The values in the table were obtained from r2SCAN calculations in VASP and cover the density of states near the Fermi level and work function of 12 films that contain indium. All structures used here had first been relaxed with PBEsol.

\begin{tabular}{lrrrr}
\hline
crystal & crystal structure & film & DOS within 0.2 eV of the Fermi level (states/eV per atom) & work function (eV) \\
\hline
InNi2Sb(100) & Pmn2\_1 & 5.8 Å & 0.6 & 4.606 \\
InC(0001) & P6\_3/mmc & 12.5 Å & 0.3 & 4.474 \\
InAu2Sb(100) & Pmmn & 8.7 Å & 0.3 & 4.473 \\
InPd2Sb(100) & Pmn2\_1 & 3.9 Å & 0.7 & 4.413 \\
InAu3BiSb(010) & P2\_1/m & 4.1 Å & 0.4 & 4.396 \\
AlInPt(110) & – & 8 Å, In at the surface & 0.4 & 4.379 \\
AlIn2Sb2N(100) & I-4m2 & 8.2 Å & 0.1 & 4.328 \\
Ti3In(0001) & P6\_3/mmc & 4.7 Å & 2.1 & 4.300 \\
InAgBi(100) & Imm2 & 6.4 Å & 0.3 & 3.882 \\
Hf2In5(100) & – & 10 Å, In at the surface & 0.7 & 3.828 \\
BaIn4(100) & I4/mmm & 4.9 Å & 0.7 & 3.793 \\
ScInTe2(10-10) & – & 11 Å, In at the surface & 0.3 & 3.752 \\
\hline
\end{tabular}

InNi2Sb(100) gave the largest work function of all the crystals listed (4.606 eV), and ScInTe2(10-10) gave the smallest work function (3.752 eV). Within this set, knowing the work function of a crystal said little about its density of states near the Fermi level. With a work function of 4.328 eV for AlIn2Sb2N(100) and 4.300 eV for Ti3In(0001), the two crystals were close in work function, yet their density of states near the Fermi level came out clearly apart, at 0.1 states/eV per atom and 2.1 states/eV per atom.